## Computed band gap, density and volume per atom for a set of crystals that contain oxygen

The table below lists the band gap, density and volume per atom of 13 crystals that contain oxygen, as calculated with r2SCAN in VASP. Unlike the other columns, the mean atomic mass comes from the formula of each crystal rather than from the calculations.

```
crystal	band gap (eV)	mean atomic mass (u)	density (g/cm³)	volume per atom (Å³)
Ca2SbPO6 (Fm-3m)	2.3	32.89	4.620	11.8
GeO2 (C2/c)	4.2	34.88	3.772	15.4
LaAl2AsO6 (R32)	1.3	36.38	5.808	10.4
SiGe3O8 (R-3)	2.4	31.16	6.232	8.3
YNbMn2O6 (Cc)	1.4	38.77	4.775	13.5
Ba2TiPbO6 (Pmm2)	0.6	62.57	7.175	14.5
Sc2CdO4 (R3m)	2.7	38.05	4.705	13.4
HgO (rock salt)	0.0	108.29	12.414	14.5
Ba3SrZr2O8 (Amm2)	3.7	57.86	5.790	16.6
LiScPb2O6 (P-31m)	1.9	56.23	7.347	12.7
MgZn3O4 (Pc)	1.9	35.56	4.982	11.9
NaO (CsCl type)	0.0	19.49	2.964	10.9
Ge2SnO3 (P4/mmm)	0.0	51.99	6.326	13.6
```

Across the table, crystals with a larger volume per atom mostly have a higher mean atomic mass as well, although the link is not strict. A counterexample appears with GeO2 and LiScPb2O6: with 15.4 Å³ against 12.7 Å³, GeO2 has the larger volume per atom, and still its mean atomic mass is lower, at 34.88 u compared with 56.23 u. Looking at the volume per atom column, Ba3SrZr2O8 stands at the top with 16.6 Å³, whereas SiGe3O8, at 8.3 Å³, has the smallest volume per atom of the table.